**Computed maximum shift of a host atom and maximum gap near the Fermi level for point defects in crystals that contain sulfur**

Each row of the table is one of 7 point defects in crystals that contain sulfur. The columns give the maximum shift of a host atom and maximum gap near the Fermi level. These are results of PBEsol calculations in the unnamed plane-wave code.

| crystal | crystal structure | defect | max. shift of a host atom (Å) | max. gap near the Fermi level (eV) |
|---|---|---|---|---|
| Zn4TeSe2S | I-42m | Ar interstitial, cell of 33 atoms | 1.29 | 0.9 |
| ScTlS2 | P6_3/mmc | Sc vacancy, +1% biaxial strain in the (0001) plane, cell of 31 atoms | 0.66 | 0.8 |
| Sn3Se5S | – | Se vacancy (site 1 of 5), sheet, cell of 26 atoms | 0.51 | 0.4 |
| ZrHf2TiS8 | – | S vacancy (next to 2 Hf and 1 Ti), sheet, cell of 35 atoms | 0.37 | 1.1 |
| CdHgSeS | Pmm2 | Se-on-Hg antisite, cell of 32 atoms | 0.26 | 0.2 |
| K2ZrSb2S6 | P-3 | Sb interstitial, cell of 34 atoms | 0.22 | 0.4 |
| Li2In2SeS3 | C2 | Se-on-S antisite (site 2 of 2), cell of 48 atoms | 0.15 | 2.0 |

The largest maximum gap near the Fermi level in the table belongs to the Se-on-S antisite in Li2In2SeS3, at 2.0 eV. The smallest belongs to the Se-on-Hg antisite in CdHgSeS, at 0.2 eV. There is no clear link between the maximum shift of a host atom and the maximum gap near the Fermi level in this set.